**Table of density and volume per atom for crystals of space group C2/m that contain selenium**

This table holds density and volume per atom for 6 crystals of space group C2/m that contain selenium. The values come from rVV10 calculations in VASP. The column for mean atomic mass is derived from the formula alone.

| crystal | density (g/cm³) | volume per atom (Å³) | mean atomic mass (u) |
|---|---|---|---|
| TiSn2Se2S4 | 4.478 | 23.545 | 63 |
| TiNb2SnSe4S4 | 4.966 | 22.196 | 66 |
| SbSe2 | 5.418 | 28.573 | 93 |
| GePb3Se4 | 6.735 | 31.129 | 126 |
| SnPb3Se4 | 6.826 | 32.117 | 132 |
| PbSe | 7.271 | 32.676 | 143 |

Density and volume per atom mostly rise together here. Compare TiNb2SnSe4S4 and TiSn2Se2S4: the density is 4.966 g/cm³ against 4.478 g/cm³, the volume per atom 22.196 Å³ against 23.545 Å³, so TiNb2SnSe4S4 combines a higher density with a volume per atom that is smaller. Dividing the mean atomic mass (u) by the volume per atom (Å³) and multiplying by 1.6605 yields the density in g/cm³. PbSe has the largest volume per atom in the table (32.676 Å³), and TiNb2SnSe4S4 has the smallest (22.196 Å³).